**Calculated outward shift of the neighbours and defect formation energy of point defects in crystals that contain selenium**

Listed below are 15 point defects in crystals that contain selenium with their outward shift of the neighbours and defect formation energy. The values were calculated in MACE 0.3.16 at the MACE-MPA-0 level.

| crystal | crystal structure | defect | mean outward shift of neighbours (Å) | defect formation energy (eV) |
|---|---|---|---|---|
| Be3CdHgSe5 | Imm2 | Se vacancy (site 5 of 5), cell of 49 atoms | 0.65 | 1.5 |
| Cr2CdSe4 | spinel | Cd-on-Cr antisite, cell of 28 atoms | 0.20 | 0.7 |
| Rh3Pb2Se2 | R-3m | Rh-on-Pb antisite (6-fold site), cell of 28 atoms | 0.13 | 1.8 |
| Pb4Se3S | P4/mmm | S vacancy, cell of 31 atoms | 0.09 | 2.0 |
| BiSbTe2Se | – | Bi vacancy, sheet, cell of 19 atoms | 0.08 | 1.8 |
| Zr2TeSeS2 | – | Te-on-Se antisite, sheet, cell of 36 atoms | 0.03 | 0.6 |
| Cd3Te2Se | P6_3mc | Se vacancy, cell of 35 atoms | 0.03 | 2.4 |
| Bi2SeO2 | I4/mmm | Bi-on-Se antisite, cell of 25 atoms | 0.02 | 1.9 |
| SnPb3Se4 | Pmn2_1 | Sn-on-Se antisite (site 2 of 3), cell of 32 atoms | 0.01 | 2.0 |
| Zn2TeSe | Cm | Se-on-Te antisite, −1.5% biaxial strain in the (11-20) plane, cell of 32 atoms | −0.14 | −0.6 |
| Zn2SeS | R3m | Zn vacancy (next to 1 S and 3 Se), cell of 27 atoms | −0.16 | 2.9 |
| Cd3Se2S | Cm | Cd vacancy (site 1 of 6), cell of 35 atoms | −0.18 | 2.1 |
| Ge7Te6Se | R3 | Ge-on-Te antisite (site 2 of 2), cell of 28 atoms | −0.22 | 1.1 |
| Ge2SnTe2Se | Cm | Te vacancy (site 2 of 2), cell of 23 atoms | −0.49 | 1.7 |
| GaInSe2 | – | Ga vacancy, sheet, cell of 31 atoms | −0.60 | 1.9 |

The defect formation energy ranged from −0.6 eV for the Se-on-Te antisite in Zn2TeSe to 2.9 eV for the Zn vacancy in Zn2SeS. The outward shifts of the neighbours did not follow the defect formation energies in any clear way.

All defects were taken as neutral, with energies referred to atoms exchanged with the pure elements.